The table below lists the band gap and Young's modulus of 10 crystals that contain silicon, all calculated with GFN1-xTB in tblite.

```
crystal,band gap (eV),Young's modulus (GPa)
Si6SnC (R3m),0.00,85
Si2PbN4 (P2_1/m),0.99,116
Si3Ge2SnC2 (Cm),0.00,144
ZrSi3C4 (Amm2),1.22,184
HfSi5C6 (Pm),1.34,236
Si2SnC5 (P3m1),0.00,242
Si3Ge5Sn2C10 (C2),2.19,268
Si3PbC4 (P-43m),2.25,276
HfSi5N8 (R-3m),1.51,375
SiGe2C5 (I-42m),2.06,376
```

The band gap tends to follow the Young's modulus, being larger for most crystals whose Young's modulus is higher. Si2SnC5 and Si2PbN4 run against this tendency. Although the Young's modulus of Si2SnC5 is higher, 242 GPa as against 116 GPa, its band gap (0.00 eV) is smaller than that of Si2PbN4 (0.99 eV). HfSi5N8 and Si3Ge5Sn2C10 also go against the tendency: HfSi5N8 has the higher Young's modulus (375 GPa against 268 GPa), yet its band gap is smaller than that of Si3Ge5Sn2C10 (1.51 eV against 2.19 eV). At one end of the range sits SiGe2C5, whose Young's modulus is 376 GPa, and at the other end sits Si6SnC, with 85 GPa.